### Crystals of space group I4/mmm that contain copper compared by volume per atom and electron mean free path at 300 K

None of the values below were measured. The volume per atom and electron mean free path at 300 K of these 14 crystals of space group I4/mmm that contain copper were calculated with r2SCAN in the unnamed code.

| crystal | volume per atom (Å³) | electron mean free path at 300 K (nm) |
|---|---|---|
| CuAg3 | 15.890 | 38 |
| CuAg2 | 15.364 | 34 |
| CuAu2 | 15.554 | 26 |
| NiCu2 | 11.035 | 26 |
| CuPd2 | 13.812 | 21 |
| AlCu3 | 12.050 | 17 |
| Cu3Si | 11.594 | 17 |
| Cu3Ge | 12.366 | 13 |
| HfCu2Si2 | 14.020 | 13 |
| ScCu2 | 14.822 | 12 |
| Ti2Cu | 15.203 | 7 |
| Nb3Cu2 | 15.643 | 6 |
| CuPt3 | 14.456 | 5 |
| V3Cu2 | 12.543 | 3 |

In this table, volume per atom and electron mean free path at 300 K show no clear relation to each other.